With SevenNet 0.13.0, the Young's modulus, transverse speed of sound and minimum optical phonon frequency were computed at the SevenNet-l3i5 level for 10 crystals that contain oxygen, which are collected in the following table.

```
crystal,structure,Young's modulus (GPa),transverse speed of sound (km/s),min. optical phonon at Γ (cm⁻¹)
ScAl3O6,Cm,209,4.822,140.80
TaNbO4,Cmmm,189,3.009,102.21
LuGaIn2O6,R3,171,2.921,116.71
TiMn2SnO6,R3,131,3.045,131.40
Mg2ZnHgO4,P4mm,91,2.236,49.74
BaPd4O8,R-3m,82,2.399,60.34
Ba3HfO5,I4/mcm,74,2.129,-114.82
TiNbO4,Imm2,59,2.621,89.29
La3TiO6,P-62m,47,1.929,74.40
LiAu7O4,C2/m,19,0.743,-109.09
```

The highest minimum optical phonon frequency in the table is found for ScAl3O6 (140.80 cm⁻¹), the lowest for Ba3HfO5 (−114.82 cm⁻¹). The transverse speed of sound and the minimum optical phonon frequency largely increase together: the higher the minimum optical phonon frequency, the higher the transverse speed of sound in most cases. An exception to this tendency is La3TiO6: its minimum optical phonon frequency is higher than that of Mg2ZnHgO4 (74.40 cm⁻¹ against 49.74 cm⁻¹), yet its transverse speed of sound is lower (1.929 km/s against 2.236 km/s).

Negative frequencies in the table above stand for imaginary phonon frequencies, and their presence means that the structure is not stable in the form considered.